Mean nearest-neighbour distance, density of states near the Fermi level, work function and surface energy of films that contain tantalum

The 11 films that contain tantalum in this table are compared by mean nearest-neighbour distance, density of states near the Fermi level, work function and surface energy. The calculations used PBEsol and were run in the unnamed code.

```
crystal,crystal structure,film,mean nearest-neighbour distance (Å),DOS within 0.2 eV of the Fermi level (states/eV per atom),work function (eV),surface energy (J/m²)
TaWMo(100),Fmm2,4.8 Å,2.53,1.40,4.087,3.78
Ta2N(11-20),P-31m,10.5 Å,2.11,0.56,3.869,3.52
Ta2AlC(10-10),P6_3/mmc,13.3 Å,2.30,0.47,4.235,3.29
Ta4W(100),I4/m,10.9 Å,2.72,1.03,4.101,3.17
Ta5CoMo4(110),P4/mmm,6.8 Å,2.66,1.05,4.774,2.95
TaNb3N4(100),Imm2,5.9 Å,2.06,0.67,3.939,2.89
TaC(11-20),WC type,9.1 Å,2.16,0.56,4.173,2.86
Ta2CS(11-20),R-3m,14.6 Å,2.25,0.43,4.007,2.31
HfTaNbC3(010),Imm2,4.5 Å,2.16,0.39,3.294,2.02
Hf2Ta3C5(010),Immm,6.8 Å,2.18,0.21,3.522,1.79
TaVC2(110),P4/mmm,8.6 Å,2.06,0.54,3.874,1.63
```

Sorted by density of states near the Fermi level, the crystals fall roughly into the same order by surface energy. A higher density of states near the Fermi level usually comes with a higher surface energy. Compare Ta5CoMo4(110) (density of states near the Fermi level 1.05 states/eV per atom, surface energy 2.95 J/m²) with Ta2N(11-20) (density of states near the Fermi level 0.56 states/eV per atom, surface energy 3.52 J/m²). The density of states near the Fermi level is higher for Ta5CoMo4(110), but the surface energy is lower, contrary to the tendency. Of the crystals in the table, 6 contain carbon. Their mean surface energy is 2.32 J/m², against 3.26 J/m² for the remaining crystals.